## Computed values: maximum shift of a host atom and outward shift of the neighbours of nitrogen vacancies in crystals that contain nitrogen

The table lists 10 nitrogen vacancies in crystals that contain nitrogen with their maximum shift of a host atom and outward shift of the neighbours. All values were calculated with PET-OMAD-S in UPET.

| crystal | crystal structure | defect | max. shift of a host atom (Å) | mean outward shift of neighbours (Å) |
|---|---|---|---|---|
| Hf2Ti3N5 | I4/mmm | N vacancy (next to 1 Hf and 5 Ti), cell of 49 atoms | 0.086 | 0.062 |
| TaMo2N3 | Pmm2 | N vacancy (site 3 of 4), cell of 23 atoms | 0.085 | -0.016 |
| InAlN2 | R3m | N vacancy (next to 1 Al and 3 In), cell of 27 atoms | 0.213 | -0.077 |
| In4P3N | P-43m | N vacancy, cell of 31 atoms | 0.058 | 0.058 |
| Ta2Nb3N5 | P-6m2 | N vacancy (site 1 of 3), cell of 39 atoms | 0.027 | 0.007 |
| ZrTiN2 | R-3m | N vacancy, cell of 27 atoms | 0.104 | 0.077 |
| HfTiCN | P4/mmm | N vacancy, +0.5% biaxial strain in the (001) plane, cell of 31 atoms | 0.078 | 0.057 |
| HfN | rock salt | N vacancy, cell of 31 atoms | 0.027 | -0.009 |
| ZrTi2N3 | P-3m1 | N vacancy (next to 6 Ti), cell of 23 atoms | 0.078 | 0.077 |
| WN | P6_3/mmc | N vacancy, cell of 31 atoms | 0.081 | -0.061 |

There is no clear link between outward shift of the neighbours and maximum shift of a host atom in this table.